**Calculated densities of states near the Fermi level of crystals that contain titanium**

Using VASP 6.6.1 at the LAK level, we calculated the densities of states near the Fermi level of 10 crystals that contain titanium. The results are tabulated below. These calculations start from structures that had already been relaxed with PBE. Unlike the other columns, the mean atomic mass requires no calculation, as it is fixed by the formula.

| crystal | mean atomic mass (u) | DOS within 0.2 eV of the Fermi level (states/eV per atom) |
|---|---|---|
| Ti2Ga (P6_3/mmc) | 55.2 | 1.0 |
| TiNbO4 (Imm2) | 34.1 | 0.5 |
| TiAlMo6 (Pm-3) | 81.3 | 0.7 |
| TiPtSi2 (Pmn2_1) | 74.8 | 0.3 |
| ZrTiSi2 (Cmmm) | 48.8 | 0.5 |
| TiAlCoAg (P4mm) | 60.4 | 0.6 |
| HfTiSi2 (P2_1/m) | 70.6 | 0.2 |
| TiWPC (P-6m2) | 68.7 | 0.4 |
| YTiO3 (cubic perovskite) | 37.0 | 0.4 |
| HfTi3Si4 (Pmm2) | 54.3 | 0.5 |

Sorting by density of states near the Fermi level does not bring the mean atomic mass into any recognisable order. Averaged over the 4 crystals that contain silicon, the density of states near the Fermi level is 0.4 states/eV per atom. The remaining crystals average 0.6 states/eV per atom.